What follows is a table of 10 crystals that contain antimony with their minimum direct gap, minimum optical phonon frequency and formation energy, each value calculated with PBEsol in VASP 6.6.1.

| crystal | structure | minimum direct gap (eV) | min. optical phonon at Γ (cm⁻¹) | formation energy (eV/atom) |
|---|---|---|---|---|
| ScPb2SbO6 | Fm-3m | 2.7 | −144 | −1.9726 |
| InAlSb2 | Pmn2_1 | 0.4 | 28 | −0.0744 |
| Al7Sb2As2P3 | R3m | 0.6 | 35 | −0.3438 |
| Na2SrCdSb2 | Pmc2_1 | 0.2 | 45 | −0.6145 |
| CaZnSbF | P4/nmm | 0.3 | 45 | −1.7223 |
| YSbO4 | I4_1/amd | 2.4 | 47 | −2.3219 |
| Al3InSb2As2 | P-4m2 | 0.8 | 53 | −0.1935 |
| B4Sb2AsP | P3m1 | 0.6 | 79 | 0.1980 |
| Ca4SbPO | I4mm | 1.2 | 94 | −1.6997 |
| Ba2ScSbO6 | P4/mmm | 0.7 | 94 | −2.7422 |

The minimum direct gap and the minimum optical phonon frequency do not seem to be connected in any obvious way here. Negative values in the phonon table are imaginary frequencies rather than real ones. Wherever they turn up, the structure cannot be stable in this form. Calculations of this kind don't show whether all of these crystals can actually be made, and some of them exist only on paper.